This table gives the Young's modulus, elastic constant C11 and mean nearest-neighbour distance of 14 crystals of two elements. The figures were calculated, using LDA within VASP.

| crystal | Young's modulus (GPa) | C11 (GPa) | mean nearest-neighbour distance (Å) |
|---|---|---|---|
| BP (R-3m) | 372.4 | 416.69 | 1.85 |
| SnO2 (rutile) | 239.5 | 246.85 | 2.05 |
| Zn2C (antifluorite) | 229.7 | 333.12 | 2.20 |
| Be5Pd (F-43m) | 338.1 | 371.56 | 2.20 |
| WS2 (P6_3/mmc) | 115.3 | 262.01 | 2.39 |
| TaP (P-62m) | 155.3 | 220.20 | 2.41 |
| RuGe (P2_13) | 231.6 | 278.16 | 2.43 |
| Fe3Ag (Cu3Au type) | 206.5 | 203.17 | 2.57 |
| CdSe (wurtzite) | 42.9 | 79.58 | 2.61 |
| AlPd (CsCl type) | 157.3 | 221.44 | 2.62 |
| Al3W2 (I4/mmm) | 183.1 | 203.07 | 2.62 |
| ZnPt3 (Cu3Au type) | 230.6 | 335.21 | 2.73 |
| YPt2 (cubic Laves) | 238.0 | 288.18 | 2.82 |
| YAl3 (Cu3Au type) | 160.8 | 172.13 | 2.96 |

The Young's modulus and the elastic constant C11 tend to rise together: a higher Young's modulus mostly goes with a higher elastic constant C11. Compare SnO2 with Zn2C. The Young's modulus is 239.5 GPa for SnO2 and 229.7 GPa for Zn2C, so SnO2 has the higher Young's modulus, but its elastic constant C11 is lower: 246.85 GPa against 333.12 GPa. The Young's modulus ranges from 42.9 GPa for CdSe up to 372.4 GPa for BP.